## Calculated ionisation energy and minimum direct gap for films that contain oxygen

Below are 7 films that contain oxygen with their ionisation energy and minimum direct gap, all computed at the SCAN level using VASP. All crystal structures used here come from an earlier relaxation with PBEsol.

| crystal | crystal structure | film | ionisation energy (eV) | minimum direct gap (eV) |
|---|---|---|---|---|
| Mg4ZnO5(100) | C2/m | 4.3 Å | 4.5 | 0.80 |
| Pt3S2O(101) | – | 9 Å, O at the surface | 5.4 | 0.62 |
| LaGaO3(100) | – | 8 Å, O at the surface | 6.3 | 3.17 |
| SnO2(001) | rutile | 4.8 Å | 6.6 | 1.14 |
| Al2O3(0001) | – | 9 Å, Al at the surface | 7.0 | 5.62 |
| TiO2(10-11) | P3_121 | 7.8 Å | 8.3 | 3.95 |
| SiGeO4(110) | I4_1md | 4.3 Å | 9.1 | 3.71 |

In this set, the minimum direct gap is largest for Al2O3(0001) (5.62 eV) and smallest for Pt3S2O(101) (0.62 eV). Crystals with a higher ionisation energy tend to have a larger minimum direct gap as well. SiGeO4(110) runs against this trend: its ionisation energy is higher than that of Al2O3(0001) (9.1 eV against 7.0 eV), yet its minimum direct gap, at 3.71 eV, is smaller than the 5.62 eV of Al2O3(0001).